Table of substitution energy and distance to the site's neighbours, tellurium-doped crystals that contain sulfur

This table holds calculated substitution energy and distance to the site's neighbours for 11 tellurium-doped crystals that contain sulfur. The calculations used PET-MAD-S 1.6 as implemented in UPET 0.3.1.

```json
[
  {"crystal": "BaS2", "crystal structure": "C2/c", "defect": "Te-doped, cell of 24 atoms", "substitution energy (eV)": 0.8, "mean distance to neighbours (Å)": 2.4505},
  {"crystal": "CdS", "crystal structure": "wurtzite", "defect": "Te-doped, cell of 48 atoms", "substitution energy (eV)": 3.6, "mean distance to neighbours (Å)": 2.8416},
  {"crystal": "ZnCdSeS", "crystal structure": "P3m1", "defect": "Te-doped, cell of 36 atoms", "substitution energy (eV)": 0.5, "mean distance to neighbours (Å)": 2.6795},
  {"crystal": "Cu2ZnSnS4", "crystal structure": "I-4", "defect": "Te-doped, cell of 32 atoms", "substitution energy (eV)": 1.0, "mean distance to neighbours (Å)": 2.6087},
  {"crystal": "Cd3Hg3Se5S", "crystal structure": "P3m1", "defect": "Te-doped, cell of 36 atoms", "substitution energy (eV)": 0.5, "mean distance to neighbours (Å)": 2.7977},
  {"crystal": "HgS", "crystal structure": "zinc blende", "defect": "Te-doped, cell of 32 atoms", "substitution energy (eV)": 0.2, "mean distance to neighbours (Å)": 2.7877},
  {"crystal": "ZnS", "crystal structure": "R3m", "defect": "Te-doped, cell of 30 atoms", "substitution energy (eV)": 1.3, "mean distance to neighbours (Å)": 2.5623},
  {"crystal": "NbS", "crystal structure": "NiAs type", "defect": "Te-doped, cell of 36 atoms", "substitution energy (eV)": 2.3, "mean distance to neighbours (Å)": 2.7959},
  {"crystal": "Ge2SeS3", "crystal structure": "–", "defect": "Te-doped, sheet, cell of 36 atoms", "substitution energy (eV)": 0.8, "mean distance to neighbours (Å)": 2.7417},
  {"crystal": "Cd3SeS2", "crystal structure": "Cm", "defect": "Te-doped, cell of 36 atoms", "substitution energy (eV)": 0.6, "mean distance to neighbours (Å)": 2.7734},
  {"crystal": "La2SeS", "crystal structure": "P4/mmm", "defect": "Te-doped, cell of 32 atoms", "substitution energy (eV)": 1.3, "mean distance to neighbours (Å)": 3.1808}
]
```

The largest distance to the site's neighbours belongs to Te-doped La2SeS, at 3.1808 Å. The smallest distance to the site's neighbours belongs to Te-doped BaS2, at 2.4505 Å. Sorting by the substitution energy gives no recognizable order in the distance to the site's neighbours. The 3 crystals that contain zinc have a mean distance to the site's neighbours of 2.6168 Å, the others one of 2.7962 Å. Conventions: neutral defects, energies relative to the pure elements for exchanged atoms.